## Table of distance to the site's neighbours and change in volume per atom for point defects in crystals that contain zinc

Calculations with PBEsol in VASP 6.6.1 give the distance to the site's neighbours and change in volume per atom of the 7 point defects in crystals that contain zinc shown in the table.

| crystal | crystal structure | defect | mean distance to neighbours (Å) | change in volume (%) |
|---|---|---|---|---|
| Zn2SiO4 | I-42d | Sn-doped, cell of 28 atoms | 1.9584 | 4.209 |
| K4ZnP2 | R-3m | S-doped, cell of 28 atoms | 2.2020 | 0.653 |
| Zn4SeS3 | Pm | 8.33% Cl | 2.5413 | 2.344 |
| ZnHgSeS | R3m | 25% Ag | 2.5148 | 1.269 |
| ZnCd3Se2S2 | P3m1 | Cl-doped, cell of 32 atoms | 2.7386 | 1.073 |
| MgZnCd3Te5 | R3m | Bi-doped, cell of 30 atoms | 2.8115 | 0.404 |
| MgZn2 | P6_3/mmc | Au-doped, cell of 36 atoms | 3.0078 | −0.863 |

Among these crystals the change in volume per atom is largest for Sn-doped Zn2SiO4 (4.209 %) and smallest for Au-doped MgZn2 (−0.863 %). A larger distance to the site's neighbours tends to go with a smaller change in volume per atom. Although the distance to the site's neighbours of Zn4SeS3 with 8.33% Cl is larger than that of S-doped K4ZnP2 (2.5413 Å against 2.2020 Å), its change in volume per atom is larger (2.344 % against 0.653 %).